**Calculated maximum shift of a host atom and outward shift of the neighbours of scandium vacancies in crystals that contain nitrogen**

In a series of VASP calculations with PBEsol, the maximum shift of a host atom and outward shift of the neighbours were determined for 7 scandium vacancies in crystals that contain nitrogen, and the table summarizes the outcome.

| crystal | crystal structure | defect | max. shift of a host atom (Å) | mean outward shift of neighbours (Å) |
|---|---|---|---|---|
| ScAlN2 | Cm | Sc vacancy (site 3 of 3), cell of 35 atoms | 0.18 | 0.10 |
| Sc4InN5 | C2/m | Sc vacancy (site 2 of 2), cell of 29 atoms | 0.16 | 0.15 |
| YSc2In3N6 | P3m1 | Sc vacancy (site 1 of 2), cell of 35 atoms | 0.17 | 0.17 |
| Sc2InN3 | I4/mmm | Sc vacancy, cell of 29 atoms | 0.19 | 0.17 |
| Y2Sc3N5 | R-3m | Sc vacancy (site 2 of 2), cell of 29 atoms | 0.18 | 0.18 |
| YSc3InN5 | Cm | Sc vacancy (site 3 of 3), cell of 29 atoms | 0.22 | 0.18 |
| Sc2AlGaN4 | I-4 | Sc vacancy (site 2 of 2), cell of 31 atoms | 0.44 | 0.42 |

The maximum shift of a host atom and the outward shift of the neighbours broadly rise together: crystals whose maximum shift of a host atom is larger usually also have a larger outward shift of the neighbours. Not all crystals follow the trend, as the Sc vacancy in ScAlN2 and the Sc vacancy in YSc2In3N6 show. The maximum shift of a host atom is larger for the Sc vacancy in ScAlN2 (0.18 Å versus 0.17 Å), but the outward shift of the neighbours of the Sc vacancy in ScAlN2, 0.10 Å, is smaller than that of the Sc vacancy in YSc2In3N6, 0.17 Å. The maximum shift of a host atom spans a range from 0.16 Å for the Sc vacancy in Sc4InN5 up to 0.44 Å for the Sc vacancy in Sc2AlGaN4.